Calculated band gap and effective hole mass of crystals that contain sulfur

We calculated the band gap and effective hole mass of 9 crystals that contain sulfur with PBEsol, using PySCF 2.15.1. The values are collected below. Before these calculations, all structures had been relaxed with r2SCAN. Band gaps calculated with PBEsol are usually smaller than measured ones. Calculations of this kind do not show whether all of these crystals can be made. Some exist only on paper.

| crystal | structure | band gap (eV) | hole mass (mₑ) |
|---|---|---|---|
| ZnPbSeS | P3m1 | 0.46 | 0.60 |
| KIrS2 | P-3m1 | 1.14 | 0.90 |
| ZnCdSeS | P3m1 | 0.62 | 0.27 |
| Cd5Se4S | R3m | 0.41 | 0.14 |
| LiIrS2 | P-3m1 | 1.05 | 0.72 |
| La6Ag2SiGeS14 | P3 | 1.80 | 1.10 |
| LiSbS2 | P3m1 | 0.56 | 0.15 |
| KNbS3 | R3m | 0.43 | 0.64 |
| Sn4Se3S5 | R3m | 0.60 | 1.24 |

At the two ends of the band gap range are La6Ag2SiGeS14, with 1.80 eV, and Cd5Se4S, with 0.41 eV. Crystals with a larger band gap mostly have a larger effective hole mass as well. KIrS2 goes against this tendency. Its band gap is larger than that of Sn4Se3S5 (1.14 eV against 0.60 eV), yet its effective hole mass is smaller (0.90 mₑ against 1.24 mₑ). Likewise, ZnCdSeS has a larger band gap than KNbS3 (0.62 eV against 0.43 eV) but an effective hole mass that is smaller (0.27 mₑ against 0.64 mₑ). Among the 4 crystals that contain selenium, the band gap averages 0.52 eV. The other crystals average 1.00 eV.